Minimum direct gap and electron affinity of films with (110) faces

Values of minimum direct gap and electron affinity were computed with PBEsol in VASP 6.6.1 for 12 films with (110) faces. They are listed below. All structures used here had previously been relaxed with PBE.

| crystal | crystal structure | film | minimum direct gap (eV) | electron affinity (eV) |
|---|---|---|---|---|
| RbNaTiF6(110) | F-43m | 9.0 Å | 4.1 | 4.2 |
| RbNaICl(110) | P4mm | 9.7 Å | 3.9 | 1.9 |
| NbBO4(110) | I4_1/amd | 6.7 Å | 2.7 | 5.2 |
| Pb2ClOF(110) | Cmme | 8.0 Å | 2.5 | 3.1 |
| Cd2As2O7(110) | C2/m | 5.6 Å | 2.0 | 5.6 |
| AlCuS2(110) | I-42d | 7.5 Å | 1.9 | 3.8 |
| NaLaO2(110) | – | 8 Å, La at the surface | 1.8 | 1.6 |
| BAs(110) | zinc blende | 20.4 Å | 1.4 | 4.9 |
| Si(110) | diamond | 7.7 Å, H-capped | 1.1 | 3.6 |
| GeSn(110) | zinc blende | 6.6 Å, H-capped | 1.0 | 3.8 |
| HfSiO4(110) | F-43m | 8.7 Å | 0.8 | 5.1 |
| HgTe(110) | zinc blende | 11.7 Å | 0.3 | 4.6 |

The minimum direct gap is largest for RbNaTiF6(110) (4.1 eV) and smallest for HgTe(110) (0.3 eV). Comparing the minimum direct gap with the electron affinity for these crystals gives no clear relation. Separating the 3 crystals that contain sodium from the others gives mean minimum direct gaps of 3.3 eV and 1.5 eV, respectively.